## Effective electron mass and band gap of crystals that contain oxygen

The table below lists the effective electron mass and band gap of 7 crystals that contain oxygen, calculated with PBEsol+D3 in SIESTA. Before these calculations, all structures had already been relaxed with PBE.

| crystal | structure | electron mass (mₑ) | band gap (eV) |
|---|---|---|---|
| BaSrIn2O5 | Cc | 0.259 | 1.0 |
| MgZnGeO4 | I2_12_12_1 | 0.295 | 2.4 |
| Mg3CdO4 | P3m1 | 0.300 | 1.1 |
| MgAl4CdO8 | F-43m | 0.333 | 3.4 |
| MgSiO3 | R32 | 0.365 | 4.7 |
| GeO2 | P3_121 | 0.582 | 3.2 |
| SiO2 | P3_121 | 0.713 | 5.8 |

- Crystals with a larger band gap mostly had a larger effective electron mass as well, though not in every case.
- MgZnGeO4 and Mg3CdO4 went against the tendency. The band gap was larger for MgZnGeO4 (2.4 eV) than for Mg3CdO4 (1.1 eV), while the effective electron mass of MgZnGeO4 (0.295 mₑ) was smaller than that of Mg3CdO4 (0.300 mₑ).
- The largest band gap in the table was found for SiO2, at 5.8 eV. The smallest band gap was that of BaSrIn2O5, at 1.0 eV.